This step of the workflow collects the change in volume per atom and distance to the site's neighbours of 7 point defects in crystals that contain arsenic, each calculated with PBEsol using VASP.

| crystal | crystal structure | defect | change in volume (%) | mean distance to neighbours (Å) |
|---|---|---|---|---|
| RbZn4As3 | P4/mmm | O-doped, cell of 32 atoms | -1.83 | 2.6097 |
| Al2Ga2Sb3As | R3m | Si-doped, cell of 32 atoms | 0.05 | 2.6308 |
| Ga2SbAs | P-4m2 | 12.5% Sn | -0.07 | 2.5773 |
| AlGaInAs3 | Imm2 | 16.7% Se | 2.69 | 2.6368 |
| Ga2In4As3P3 | P3m1 | 11.1% Se | 1.45 | 2.6798 |
| CaAuAs | P6_3/mmc | 12.5% La | 0.79 | 3.2229 |
| AlGa2As2P | P3m1 | 12.5% Si | -0.02 | 2.3954 |

- The largest distance to the site's neighbours in the table belongs to CaAuAs with 12.5% La (3.2229 Å), and the smallest to AlGa2As2P with 12.5% Si (2.3954 Å).
- The change in volume per atom mostly follows the distance to the site's neighbours, so that a larger distance to the site's neighbours tends to come with a larger change in volume per atom.
- AlGa2As2P with 12.5% Si and O-doped RbZn4As3 are one counterexample. The distance to the site's neighbours of O-doped RbZn4As3 (2.6097 Å) is larger than that of AlGa2As2P with 12.5% Si (2.3954 Å), but the change in volume per atom of O-doped RbZn4As3 (-1.83 %) is smaller than that of AlGa2As2P with 12.5% Si (-0.02 %).
- For Si-doped Al2Ga2Sb3As the distance to the site's neighbours is 2.6308 Å, and for AlGaInAs3 with 16.7% Se it is 2.6368 Å, which is almost the same. The change in volume per atom, on the other hand, is 0.05 % for Si-doped Al2Ga2Sb3As and 2.69 % for AlGaInAs3 with 16.7% Se.
- Taken together, the 3 crystals in the table that contain aluminium have a mean distance to the site's neighbours of 2.5543 Å. For the other crystals, the mean is 2.7724 Å.